Crystals that contain arsenic: volume per atom, Poisson's ratio, shear modulus and lattice thermal conductivity at 300 K

For 8 crystals that contain arsenic, the volume per atom, Poisson's ratio, shear modulus and lattice thermal conductivity at 300 K were calculated with PET-MAD-S 1.6. The calculations were done in UPET. The table shows the results.

```
crystal    structure  volume per atom (Å³)  Poisson's ratio  shear modulus (GPa)  lattice thermal conductivity at 300 K (W/(m K))
Ga4AsP3        P-43m                20.847            0.237                 46.8                                             41.8
Al2SbAs         P3m1                26.192            0.268                 32.1                                             36.5
CuGeAsTe         R3m                24.709            0.320                 24.3                                             12.3
FeAs2           Pnnm                14.988            0.163                118.8                                             36.6
AlGa2As3       I-4m2                22.861            0.245                 40.1                                             32.8
Al2InAsP2       P3m1                23.005            0.276                 37.5                                             24.7
Al5SbAsP3        R3m                22.619            0.262                 39.7                                             29.1
B5SbAsP3         R3m                13.293            0.165                128.6                                            156.6
```

The table spans values of the shear modulus from 24.3 GPa to 128.6 GPa. The top value is found for B5SbAsP3. The bottom value is found for CuGeAsTe. The Poisson's ratio and the shear modulus seem to move in opposite directions. There may be exceptions to this. Comparing Al2InAsP2 and Al2SbAs shows an exception. The Poisson's ratio is higher for Al2InAsP2 (0.276) than for Al2SbAs (0.268). The shear modulus, however, is higher for Al2InAsP2 (37.5 GPa) than for Al2SbAs (32.1 GPa).